# Computed Poisson's ratio and longitudinal speed of sound for a set of crystals of space group I-4

The 11 crystals of space group I-4 below are listed with their Poisson's ratio and longitudinal speed of sound, computed by PET-OMat-S in UPET.

| crystal | Poisson's ratio | longitudinal speed of sound (km/s) |
|---|---|---|
| Si9C | 0.220 | 8.800 |
| HfSi4GeN8 | 0.316 | 7.992 |
| BeSO4 | 0.092 | 6.006 |
| ZrHfV4H8 | 0.329 | 5.925 |
| LuV2BiO8 | 0.332 | 5.497 |
| AlGa4As5 | 0.235 | 4.874 |
| Na2AlGaS4 | 0.335 | 4.728 |
| ZnCu2SiSe4 | 0.298 | 4.462 |
| MgCdGe2As4 | 0.280 | 4.263 |
| Al2CuAgTe4 | 0.323 | 3.713 |
| Li2AlGaTe4 | 0.282 | 3.302 |

Si9C has the highest longitudinal speed of sound in the table, 8.800 km/s. The lowest is that of Li2AlGaTe4, 3.302 km/s. No trend linking Poisson's ratio to longitudinal speed of sound is evident in the data. Crystals that contain silicon (3 in the table) average 7.085 km/s in longitudinal speed of sound, against 4.788 km/s for the others.